## Calculated minimum direct gap and volume per atom of crystals of two elements

For 18 crystals of two elements, I calculated the minimum direct gap and volume per atom with optB86b-vdW, using VASP. The values are collected below.

```
crystal,structure,minimum direct gap (eV),volume per atom (Å³)
SiC,wurtzite,3.985,10.5
SiC,zinc blende,4.567,10.5
TiO2,rutile,1.785,10.5
BeS,NiAs type,3.566,12.4
HfO2,rutile,3.914,12.5
BeS,wurtzite,5.165,14.4
WO3,P6/mmm,1.250,15.2
BP,P-6m2,0.812,16.0
ZnS,P6_222,1.641,17.9
ZnS,wurtzite,2.099,19.8
MoSe2,P6_3/mmc,1.423,20.5
WSe2,P6_3/mmc,1.523,20.6
AlP,zinc blende,3.196,20.7
SiGe,Imm2,1.116,21.9
CuBr,zinc blende,0.458,22.7
Sb2S3,P-3m1,0.408,24.8
WTe2,P6_3/mmc,1.011,25.4
InP,zinc blende,0.461,25.9
```

On the whole, the volume per atom runs against the minimum direct gap: where the minimum direct gap is larger, the volume per atom is usually smaller. Compare AlP with WO3. The minimum direct gap is 3.196 eV for AlP and 1.250 eV for WO3, so it is larger for AlP, yet the volume per atom of AlP, 20.7 Å³, is larger than the 15.2 Å³ of WO3. A mean volume per atom of 12.7 Å³ is found for the 3 crystals that contain oxygen, compared with 18.9 Å³ for the remainder.